## Calculated maximum zone-centre phonon frequency without LO shift, minimum optical phonon frequency and density for crystals of space group I-4m2 that contain sulfur

The table below lists the maximum zone-centre phonon frequency without LO shift, minimum optical phonon frequency and density of 13 crystals of space group I-4m2 that contain sulfur, calculated with PBE in CP2K 2026.2.

| crystal | max. phonon at Γ, no LO shift (cm⁻¹) | min. optical phonon at Γ (cm⁻¹) | density (g/cm³) |
|---|---|---|---|
| TiSnS4 | 368 | -81 | 3.290 |
| ZrHfSi2S8 | 568 | -59 | 3.809 |
| RbZn2AsS | 315 | 29 | 3.823 |
| YGeSbS4 | 248 | -136 | 4.071 |
| RbCd2AsS | 273 | 13 | 4.138 |
| GaGeSbS4 | 240 | -128 | 4.296 |
| Zn3SeS2 | 310 | 72 | 4.392 |
| GeSb2S4 | 220 | -179 | 4.424 |
| Cd3Se2S | 245 | 41 | 5.077 |
| ZnHg2S3 | 273 | -65 | 6.312 |
| GeBi2Te2S2 | 214 | -157 | 6.625 |
| Hg3Te2S | 198 | 12 | 7.284 |
| Hg5Se3S2 | 227 | 20 | 7.385 |

The density ranges from 3.290 g/cm³ for TiSnS4 up to 7.385 g/cm³ for Hg5Se3S2. Crystals with a higher maximum zone-centre phonon frequency without LO shift mostly have a lower density. ZnHg2S3 and GaGeSbS4 go against this: ZnHg2S3 has a maximum zone-centre phonon frequency without LO shift of 273 cm⁻¹ and GaGeSbS4 one of 240 cm⁻¹, but the density is 6.312 g/cm³ for ZnHg2S3 and 4.296 g/cm³ for GaGeSbS4, so that of ZnHg2S3 is higher. In this table, a negative frequency stands for an imaginary one. An imaginary frequency means the structure is not stable in this form. Calculations of this kind do not show whether all of these crystals can actually be made, and some of them exist only on paper.